## Comparison of crystals of space group P4/mmm that contain iodine by elastic constant C33, lattice parameter a and elastic constant C11

Below are the elastic constant C33, lattice parameter a and elastic constant C11 of 16 crystals of space group P4/mmm that contain iodine, obtained from PBE calculations in VASP 6.6.1.

```
crystal,C33 (GPa),a (Å),C11 (GPa)
RbKIBr,23.98,5.011,19
CsTlI2,26.51,4.469,26
KTlI2,31.03,4.319,31
Tl2IBr,33.29,4.175,34
Li4PbSe2I2,33.62,4.709,42
CsCaIBr2,33.83,5.766,40
K2IBr,34.46,4.200,35
CsHgIBr2,37.69,5.754,33
NaCuI2,41.14,4.316,41
NaLaBiI,58.43,4.654,59
NaLaSbI,60.70,4.585,64
NaLaAsI,62.57,4.360,85
NaLaPI,63.40,4.274,95
Mg2CdPI2Cl,74.59,5.684,80
Li6IClO2,75.11,4.023,80
Sc2PI3,124.83,5.621,99
```

The elastic constant C11 ranges from 19 GPa for RbKIBr to 99 GPa for Sc2PI3. Crystals with a higher elastic constant C33 tend to have a higher elastic constant C11 as well. One departure from this trend concerns CsHgIBr2 and Li4PbSe2I2. Although the elastic constant C33 of CsHgIBr2 is higher (37.69 GPa versus 33.62 GPa), its elastic constant C11 is lower (33 GPa versus 42 GPa). Li6IClO2 and NaLaPI also break the trend: the elastic constant C33 of Li6IClO2 is higher, at 75.11 GPa compared with 63.40 GPa, yet its elastic constant C11 is lower, at 80 GPa compared with 95 GPa. Moving down the group gives a steady decline in elastic constant C11: NaLaPI 95 GPa, NaLaAsI 85 GPa, NaLaSbI 64 GPa, NaLaBiI 59 GPa.